Electron affinity, band gap and ionisation energy of films that contain silicon

The table lists the electron affinity, band gap and ionisation energy of 19 films that contain silicon. All values were calculated with PBE in VASP.

| crystal | crystal structure | film | electron affinity (eV) | band gap (eV) | ionisation energy (eV) |
|---|---|---|---|---|---|
| SiGe3(11-20) | P3m1 | 4.0 Å, H-capped | 2.872 | 2.59 | 5.459 |
| SiGe(100) | Pmma | 4.0 Å, H-capped | 2.922 | 2.13 | 5.048 |
| Si5Ge(100) | Imm2 | 3.9 Å, H-capped | 3.012 | 2.09 | 5.103 |
| TiSiC2(11-20) | P3m1 | 9.7 Å | 3.272 | 0.94 | 4.215 |
| Si2Sn(11-20) | P-3m1 | 6.2 Å, H-capped | 3.387 | 1.48 | 4.864 |
| Mg4SiGe(11-20) | R-3m | 9.0 Å | 3.400 | 0.43 | 3.826 |
| Si4GeSn(100) | Imm2 | 6.0 Å, H-capped | 3.465 | 1.12 | 4.588 |
| Si3H(111) | – | 10 Å, H-capped, H at the surface | 3.705 | 1.14 | 4.850 |
| Mg2Si(110) | – | 11 Å, Mg at the surface | 3.710 | 0.25 | 3.959 |
| Si2Ge(100) | C2/m | 17.7 Å, H-capped | 3.729 | 0.81 | 4.535 |
| SiGe4(100) | C2/m | 11.6 Å, H-capped | 3.777 | 0.86 | 4.635 |
| Si3Ge(100) | C2 | 10.1 Å, H-capped | 3.925 | 0.33 | 4.254 |
| SiGe2(001) | Cmcm | 9.9 Å, H-capped | 3.935 | 0.50 | 4.431 |
| Si2GeC(010) | Cm | 3.4 Å | 4.024 | 0.83 | 4.856 |
| Si4Ge2SnC3(11-20) | R3m | 3.5 Å | 4.039 | 0.59 | 4.631 |
| ZnSiN2(11-20) | P3m1 | 6.2 Å | 4.147 | 1.24 | 5.387 |
| SiO2(100) | P4_2/mnm | 4.2 Å | 4.282 | 4.61 | 8.894 |
| SiGeO4(100) | Cmmm | 6.1 Å | 5.115 | 3.05 | 8.163 |
| SnSiO4(110) | I4_1/amd | 7.0 Å | 6.184 | 1.68 | 7.860 |

There is a trend. A larger band gap tends to go with a higher ionisation energy. The trend fails for TiSiC2(11-20) and Si4Ge2SnC3(11-20). Their band gap values are 0.94 eV and 0.59 eV. Their ionisation energy values are 4.215 eV and 4.631 eV. The ionisation energy of TiSiC2(11-20) is lower, although its band gap is larger. Another exception is Si4GeSn(100) compared with Si2GeC(010). Its band gap is larger: 1.12 eV, while Si2GeC(010) has 0.83 eV. Still, its ionisation energy of 4.588 eV is lower than the 4.856 eV of Si2GeC(010). 3 crystals in the table contain oxygen. Their mean band gap is 3.11 eV. The other crystals have a mean band gap of 1.08 eV. Of all the crystals, SiO2(100) has the largest band gap. It is 4.61 eV. At the other end stands Mg2Si(110), with 0.25 eV.